## Crystals that contain iron and their computed mean nearest-neighbour distance, density and maximum atomic spin moment

The values of mean nearest-neighbour distance, density and maximum atomic spin moment below were calculated, not measured. They cover 7 crystals that contain iron and were obtained with PBE in VASP. No calculation was needed for the mean atomic mass. The formula gives it.

| crystal | mean nearest-neighbour distance (Å) | density (g/cm³) | mean atomic mass (u) | max. spin moment of an atom (μB) |
|---|---|---|---|---|
| Fe6Pd5Pt (P4/mmm) | 2.687 | 10.62 | 88.52 | 2.9 |
| CdFeCo2 (P4/mmm) | 2.518 | 8.90 | 71.53 | 2.7 |
| MnFe2Ni8Pd (P4mm) | 2.513 | 8.84 | 61.88 | 3.4 |
| CrGa2Fe (P4/mmm) | 2.546 | 7.72 | 61.82 | 2.9 |
| SrMnFeBiO6 (R3) | 2.047 | 6.98 | 50.34 | 3.8 |
| YFeNi4O8 (F-43m) | 1.977 | 5.53 | 36.25 | 3.5 |
| ZnFeC2O6 (R-3) | 1.469 | 4.06 | 24.12 | 3.6 |

As a tendency, a larger maximum atomic spin moment goes with a lower density. One exception involves Fe6Pd5Pt and CdFeCo2. Of the two, Fe6Pd5Pt has the larger maximum atomic spin moment, 2.9 μB to 2.7 μB. Its density, at 10.62 g/cm³, is higher than the 8.90 g/cm³ of CdFeCo2. The largest maximum atomic spin moment belongs to SrMnFeBiO6. The smallest belongs to CdFeCo2. The mean maximum atomic spin moment is 3.6 μB among the 3 crystals that contain oxygen. It is 3.0 μB among the others.

PBE usually gives volumes slightly larger than measured. Densities are therefore slightly too low.